For 7 crystals that contain gallium, the elastic constant C12 and density were calculated with PET-OMAD-S+D3(BJ) using UPET 0.3.1, and the results are given below.

| crystal | C12 (GPa) | density (g/cm³) |
|---|---|---|
| Sc2Ga3InN6 (P-3m1) | 145.3 | 6.70 |
| YScGa2N4 (R-3m) | 158.2 | 6.35 |
| YScGaN3 (P3m1) | 141.8 | 6.02 |
| Sc2AlGa2N5 (R3m) | 126.3 | 5.61 |
| AlGa2Sb3 (I-4m2) | 23.6 | 5.31 |
| Ga5In2P7 (R3m) | 51.7 | 4.49 |
| GaAlP2 (R3m) | 56.4 | 3.33 |

For most crystals in the table, a higher density is accompanied by a higher elastic constant C12. An exception to this tendency is AlGa2Sb3: its density is higher than that of GaAlP2 (5.31 g/cm³ against 3.33 g/cm³), yet its elastic constant C12 is lower (23.6 GPa against 56.4 GPa). The highest density in the table is found for Sc2Ga3InN6 (6.70 g/cm³), the lowest for GaAlP2 (3.33 g/cm³).